The table lists the elastic constant C44, volume per atom, elastic constant C12 and Young's modulus of 8 crystals that contain indium, calculated with PBEsol in VASP.

```
crystal     structure  C44 (GPa)  volume per atom (Å³)  C12 (GPa)  Young's modulus (GPa)
ScInPd2       Heusler       69.5                  17.1        123                    115
In4Sb3N         P-4m2       21.9                  28.7         49                     43
GaIn2N3          P3m1       51.8                  14.1        100                    160
Li2MgIn       Heusler       44.1                  18.2         27                     57
AlIn5As3P3       P3m1       27.4                  25.9         43                     81
In2CuAg         P-3m1       33.7                  20.1         75                     36
YScAlInO6          R3       82.5                  11.4        161                    208
In4AsP3          P3m1       24.9                  26.1         47                     78
```

As the volume per atom increases, the elastic constant C44 mostly decreases. Compare ScInPd2 with GaIn2N3: the volume per atom is 17.1 Å³ against 14.1 Å³, while the elastic constant C44 is 69.5 GPa against 51.8 GPa, so ScInPd2 has the higher elastic constant C44 despite the larger volume per atom.